We collect here the transverse speed of sound and longitudinal speed of sound of 13 crystals that contain scandium. PBEsol calculations in the unnamed code provide every value. Some of these crystals exist only on paper, and calculations of this kind do not show whether all of them can be made.

```json
[
  {"crystal": "ScNbPb2O6", "structure": "Amm2", "transverse speed of sound (km/s)": 2.5, "longitudinal speed of sound (km/s)": 4.7},
  {"crystal": "Sc3CoCu2", "structure": "P-3m1", "transverse speed of sound (km/s)": 2.8, "longitudinal speed of sound (km/s)": 5.5},
  {"crystal": "ThSc3As4", "structure": "Pm-3m", "transverse speed of sound (km/s)": 2.9, "longitudinal speed of sound (km/s)": 5.2},
  {"crystal": "ScInN2", "structure": "P3m1", "transverse speed of sound (km/s)": 3.3, "longitudinal speed of sound (km/s)": 6.5},
  {"crystal": "Sc3Ga4InO12", "structure": "C2/m", "transverse speed of sound (km/s)": 3.8, "longitudinal speed of sound (km/s)": 7.4},
  {"crystal": "Sc2GaN3", "structure": "P-6m2", "transverse speed of sound (km/s)": 4.0, "longitudinal speed of sound (km/s)": 7.7},
  {"crystal": "Sc5GaN6", "structure": "P-62m", "transverse speed of sound (km/s)": 4.1, "longitudinal speed of sound (km/s)": 8.0},
  {"crystal": "ScZnAlO4", "structure": "Imma", "transverse speed of sound (km/s)": 4.4, "longitudinal speed of sound (km/s)": 8.0},
  {"crystal": "Sc2Si2O7", "structure": "C2/m", "transverse speed of sound (km/s)": 4.6, "longitudinal speed of sound (km/s)": 8.8},
  {"crystal": "Sc2InN3", "structure": "P4/mmm", "transverse speed of sound (km/s)": 4.8, "longitudinal speed of sound (km/s)": 8.0},
  {"crystal": "Y3Sc2AlN6", "structure": "C2/m", "transverse speed of sound (km/s)": 4.9, "longitudinal speed of sound (km/s)": 8.2},
  {"crystal": "YScAlN3", "structure": "P3m1", "transverse speed of sound (km/s)": 5.0, "longitudinal speed of sound (km/s)": 8.6},
  {"crystal": "Sc3InN4", "structure": "Pm-3m", "transverse speed of sound (km/s)": 5.0, "longitudinal speed of sound (km/s)": 8.4}
]
```

A higher longitudinal speed of sound usually goes with a higher transverse speed of sound, although the trend is not strict. One exception involves Sc2Si2O7 and Y3Sc2AlN6. Although Sc2Si2O7 has the higher longitudinal speed of sound, with 8.8 km/s against 8.2 km/s, its transverse speed of sound of 4.6 km/s is lower than that of Y3Sc2AlN6, 4.9 km/s. Averaged over the 3 crystals that contain aluminium, the transverse speed of sound comes to 4.8 km/s, compared with 3.8 km/s for the rest.